The table below lists the density and volume per atom of 18 crystals of three elements, which I calculated with PBE+D3 in CP2K 2026.2.

```
crystal   structure  density (g/cm³)  volume per atom (Å³)
Li2CdCl4     spinel            2.946                 21.59
Al2GaN3          Cm            4.215                 10.88
SiGeSn2          Pm            4.883                 28.75
RbNa3F4        Cmmm            3.120                 15.33
Si3SnO8          C2            3.103                 14.76
SiSnC2          R3m            5.105                 13.89
Si3Sb2O9     P6_3/m            4.023                 13.91
Cu2IN            C2            5.535                 20.10
Zn4Se3S          Cm            5.000                 22.02
AlHO2        Cmc2_1            3.119                  7.98
Al3SbAs2      I-4m2            3.863                 25.26
Ag2CO3       P2_1/m            5.884                 12.97
Al3AsP2          Cm            2.814                 21.42
MgTl2N2        R-3m            9.472                 16.17
LaAlO3         R-3c            6.454                 11.01
GaBAs2         P3m1            5.182                 18.45
GaCuTe2       I-42d            5.798                 27.81
GaAgSe2       I-42d            5.588                 24.93
```

A plot of volume per atom against density for these crystals would show no clear trend. Density is the mean atomic mass divided by the volume per atom. With the mass in u and the volume in Å³, I multiply by 1.6605 to get g/cm³. Of the crystals in the table, SiGeSn2 has the largest volume per atom (28.75 Å³) and AlHO2 the smallest (7.98 Å³).